What the table holds is the ionisation energy, minimum direct gap and electron affinity of 8 films that contain magnesium, and every value comes from a PBE+D3 calculation run in GPAW 26.7.0. One thing to keep in mind is that the structures were relaxed beforehand with a different method, PBEsol.

```
crystal           crystal structure    film  ionisation energy (eV)  minimum direct gap (eV)  electron affinity (eV)
Mg3H2Cl4(100)                I4/mmm   7.3 Å                     7.6                     4.47                   3.135
MgCdSe2(110)                  I-42d   8.5 Å                     6.0                     2.09                   3.942
MgTe(10-10)                  P6_3mc  11.8 Å                     5.7                     1.91                   3.836
Mg2ZnCdO4(11-20)               P3m1   8.3 Å                     5.7                     1.61                   4.057
Mg2AsCl(11-20)                  R3m   8.7 Å                     5.3                     0.98                   4.377
MgSiAs2(110)                  I-42d  12.6 Å                     5.2                     0.99                   4.265
MgGeN2(11-20)                  P3m1   4.8 Å                     5.2                     0.94                   4.268
MgO(110)                  rock salt  17.9 Å                     4.6                     2.20                   2.424
```

Broadly, crystals with a larger electron affinity have a smaller minimum direct gap, though not every pair follows this. One exception is Mg3H2Cl4(100) against MgO(110): Mg3H2Cl4(100) has the larger electron affinity (3.135 eV against 2.424 eV), yet its minimum direct gap is larger, 4.47 eV against 2.20 eV. Of all the crystals here, Mg3H2Cl4(100) gives the largest minimum direct gap, 4.47 eV, and MgGeN2(11-20) the smallest minimum direct gap, 0.94 eV.